Crystals with the cubic Laves structure that contain platinum: lattice parameter a and density

Calculations with r2SCAN in VASP gave the lattice parameter a and density of 6 crystals with the cubic Laves structure that contain platinum. The table below shows the results. The mean atomic mass comes from the formula alone, not from the calculations.

| crystal | a (Å) | mean atomic mass (u) | density (g/cm³) |
|---|---|---|---|
| LaPt2 | 7.8215 | 176.4 | 14.689 |
| YPt2 | 7.6505 | 159.7 | 14.212 |
| SrPt2 | 7.8282 | 159.3 | 13.231 |
| CaPt2 | 7.6598 | 143.4 | 12.718 |
| NaPt2 | 7.5093 | 137.7 | 12.962 |
| LiPt2 | 7.3792 | 132.4 | 13.128 |

The table shows a tendency. The higher the mean atomic mass, the larger the lattice parameter a, in most cases. LaPt2 and SrPt2 are an exception. LaPt2 has the higher mean atomic mass (176.4 u against 159.3 u). Yet its lattice parameter a is smaller, at 7.8215 Å against 7.8282 Å.